## Computed effective hole mass and band gap of selected crystals that contain calcium

We calculated the effective hole mass and band gap of 11 crystals that contain calcium with AM05, using SIESTA. The results are summarized in the table. Unlike the other columns, the mean atomic mass is taken from the formula, not calculated.

| crystal | mean atomic mass (u) | hole mass (mₑ) | band gap (eV) |
|---|---|---|---|
| NaCaLaCl6 (P312) | 46.1 | 1.496 | 4.45 |
| CaCN2 (R-3m) | 20.0 | 0.803 | 3.73 |
| NaCaLaBr6 (P312) | 75.7 | 1.103 | 3.70 |
| CaSiO3 (cubic perovskite) | 23.2 | 0.865 | 3.60 |
| CaO (rock salt) | 28.0 | 0.816 | 3.56 |
| SrCaO2 (R-3m) | 39.9 | 0.815 | 3.29 |
| NaCaLaI6 (P312) | 107.0 | 0.780 | 2.88 |
| Ca3AsCl3 (Pm-3m) | 43.1 | 0.381 | 1.83 |
| Ca3PCl3 (Pm-3m) | 36.8 | 0.412 | 1.77 |
| CaTe (rock salt) | 83.8 | 0.307 | 1.62 |
| SrCaMg4Sb4 (C2/m) | 71.2 | 0.206 | 0.95 |

Among these crystals, NaCaLaCl6 has the largest band gap (4.45 eV) and SrCaMg4Sb4 the smallest (0.95 eV). Crystals with a larger band gap tend to have a larger effective hole mass as well. For CaCN2 and CaSiO3, the relation is reversed. The band gap of CaCN2 is larger (3.73 eV against 3.60 eV), but its effective hole mass is smaller (0.803 mₑ against 0.865 mₑ). Of the crystals listed, 3 contain lanthanum. Their mean band gap is 3.68 eV, compared with 2.54 eV for the others.